The maximum atomic spin moment and maximum gap near the Fermi level of the 11 point defects in crystals that contain oxygen in the following table are calculated values, obtained with RPBE as implemented in GPAW. The geometries were taken from an earlier relaxation with PBEsol.

```
crystal	crystal structure	defect	max. spin moment of an atom (μB)	max. gap near the Fermi level (eV)
MnSeO4	Cmcm	Mn-on-Se antisite, cell of 36 atoms	4.3	0.3
SiGeO4	Pmmm	16.7% Fe	1.6	0.6
MgTiB2O6	R-3	25% Cu	0.7	1.6
Ta3VO10	Pm	10% N	0.3	0.2
ZrHfO4	P2_1/m	12.5% N	0.2	2.4
ScZnGaO4	R3m	Ga vacancy, cell of 27 atoms	0.2	2.8
TiSnO4	F-43m	Sb-doped, cell of 24 atoms	0.2	2.1
Mg5CdO6	C2/m	Mg vacancy (site 2 of 3), cell of 23 atoms	0.2	3.2
LiCoO2	R-3m	Pb-doped, cell of 28 atoms	0.2	0.9
KBe2BO3F2	R32	K vacancy, cell of 35 atoms	0.1	6.9
SrAs2O6	P-31m	Sn-doped, cell of 27 atoms	0.0	3.5
```

In general, a larger maximum atomic spin moment goes along with a smaller maximum gap near the Fermi level in this set. The tendency does not hold for every pair. SiGeO4 with 16.7% Fe has the larger maximum atomic spin moment (1.6 μB against 0.3 μB for Ta3VO10 with 10% N), yet its maximum gap near the Fermi level of 0.6 eV is larger than that of Ta3VO10 with 10% N, at 0.2 eV. The maximum atomic spin moment is largest for the Mn-on-Se antisite in MnSeO4, at 4.3 μB, and smallest for Sn-doped SrAs2O6, at 0.0 μB.